Calculations with PET-MAD-S 1.6 in UPET gave the formation energy, lattice parameter a and elastic constant C44 of the 17 crystals with the cubic perovskite structure listed here.

| crystal | formation energy (eV/atom) | a (Å) | C44 (GPa) |
|---|---|---|---|
| RbHgCl3 | -1.382 | 5.2894 | 9.9 |
| BaCuF3 | -2.842 | 4.2167 | 9.3 |
| TlHgCl3 | -0.914 | 5.2513 | 9.0 |
| RbPbI3 | -1.244 | 6.3225 | 3.1 |
| BaNaF3 | -3.636 | 4.2019 | 26.0 |
| KGeI3 | -0.956 | 5.8942 | 7.2 |
| CsScCl3 | -2.243 | 5.1311 | 16.8 |
| KBaF3 | -3.229 | 4.6565 | 1.1 |
| CsSrF3 | -3.707 | 4.7632 | 13.8 |
| CsZnF3 | -2.774 | 4.2136 | 46.9 |
| ZnTlF3 | -2.376 | 4.1169 | 33.1 |
| CsCdCl3 | -1.801 | 5.2547 | 14.8 |
| CsPbI3 | -1.320 | 6.3471 | 3.8 |
| CsCdF3 | -2.751 | 4.4726 | 23.1 |
| KPtF3 | -1.788 | 4.3179 | 5.5 |
| LiSrH3 | -0.588 | 3.8013 | 51.7 |
| CsScBr3 | -1.959 | 5.4326 | 13.1 |

Crystals with a larger lattice parameter a tended to have a lower elastic constant C44. Compared with KPtF3, CsCdCl3 had a larger lattice parameter a, 5.2547 Å against 4.3179 Å, but a higher elastic constant C44, 14.8 GPa against 5.5 GPa, contrary to the tendency. The 3 crystals that contain potassium had a mean elastic constant C44 of 4.6 GPa, the others a mean of 19.6 GPa. LiSrH3 showed the highest elastic constant C44 in the table (51.7 GPa), while the lowest elastic constant C44, 1.1 GPa, was found for KBaF3.